# Computed minimum direct gap, density and volume per atom of crystals of four elements

For 13 crystals of four elements, the minimum direct gap, density and volume per atom given below were computed with SIESTA 5.4.2 at the WC level. The mean atomic mass listed in the table is derived from the composition rather than from the calculations.

| crystal | structure | minimum direct gap (eV) | density (g/cm³) | volume per atom (Å³) | mean atomic mass (u) |
|---|---|---|---|---|---|
| TiZn2GeO6 | R3 | 2.941 | 5.8 | 10.0 | 34.7 |
| Zr2GeSnO8 | Cmm2 | 2.176 | 5.8 | 12.0 | 41.8 |
| BaCaTi2O6 | Fm-3m | 1.782 | 5.1 | 12.1 | 36.9 |
| BaSrTi2O6 | Fm-3m | 1.765 | 5.6 | 12.3 | 41.7 |
| ScTaPb2O6 | Amm2 | 2.604 | 9.1 | 13.5 | 73.6 |
| Ba2ZrHfO6 | P4/mmm | 3.403 | 7.3 | 14.6 | 64.0 |
| Cs2TaNbO6 | Pmm2 | 2.668 | 6.0 | 17.5 | 63.6 |
| TiCu2HgS4 | I-42m | 0.584 | 5.3 | 19.9 | 63.0 |
| ZnAu2SiS4 | I-4 | 0.785 | 6.4 | 20.1 | 77.0 |
| MgCd2Se2S | P3m1 | 0.883 | 5.8 | 20.8 | 73.2 |
| ScCdS2Cl | P2/m | 1.084 | 3.8 | 22.2 | 51.4 |
| GaInAsP | R3m | 0.266 | 4.9 | 24.5 | 72.6 |
| Al2Ga3Sb3As2 | Cm | 0.329 | 4.9 | 26.6 | 77.8 |

Among the crystals considered, Ba2ZrHfO6 has the largest minimum direct gap (3.403 eV), while GaInAsP has the smallest (0.266 eV). Crystals with a larger volume per atom tend to have a smaller minimum direct gap.

One departure from the trend concerns Ba2ZrHfO6 and Zr2GeSnO8: the volume per atom of Ba2ZrHfO6 is larger (14.6 Å³ versus 12.0 Å³), yet its minimum direct gap (3.403 eV) is larger than that of Zr2GeSnO8 (2.176 eV). The 7 crystals that contain oxygen have a mean minimum direct gap of 2.477 eV, compared with 0.655 eV for the remaining entries.